# Aluminium-doped crystals: density of states near the Fermi level and change in volume per atom

Calculated with PBE in Quantum ESPRESSO: density of states near the Fermi level and change in volume per atom for 13 aluminium-doped crystals.

```
crystal     crystal structure                      defect  DOS within 0.4 eV of the Fermi level (states/eV per atom)  change in volume (%)
Co2SiO4                spinel  Al-doped, cell of 28 atoms                                                      0.626                 0.945
NiSi2                fluorite  Al-doped, cell of 24 atoms                                                      0.264                 0.114
PdPtSi           half-Heusler  Al-doped, cell of 24 atoms                                                      0.372                 0.423
Pd2Si                   P-62m  Al-doped, cell of 27 atoms                                                      0.266                 0.620
InSe                rock salt  Al-doped, cell of 32 atoms                                                      0.431                -0.733
GaIn3Br3                Pm-3m  Al-doped, cell of 28 atoms                                                      0.310                 0.247
RhO2                 P4_2/mnm  Al-doped, cell of 24 atoms                                                      0.545                -1.683
LaCu2Ge2               I4/mmm  Al-doped, cell of 25 atoms                                                      0.310                 0.367
Ru                        fcc  Al-doped, cell of 27 atoms                                                      1.075                 0.319
YNi2Si2                I4/mmm  Al-doped, cell of 25 atoms                                                      0.525                 1.342
Mg2Zn2AgAu              P-6m2  Al-doped, cell of 36 atoms                                                      0.269                 0.587
PdPtSi2                  P4mm  Al-doped, cell of 32 atoms                                                      0.189                 0.077
LaIn5Ir                P4/mmm  Al-doped, cell of 28 atoms                                                      0.386                -0.903
```

The change in volume per atom of Al-doped YNi2Si2, 1.342 %, is the largest in the table. That of Al-doped RhO2, -1.683 %, is the smallest. Sorting by density of states near the Fermi level gives no clear trend in change in volume per atom. For the 6 crystals that contain silicon, mean change in volume per atom is 0.587 %. For all others it is -0.257 %.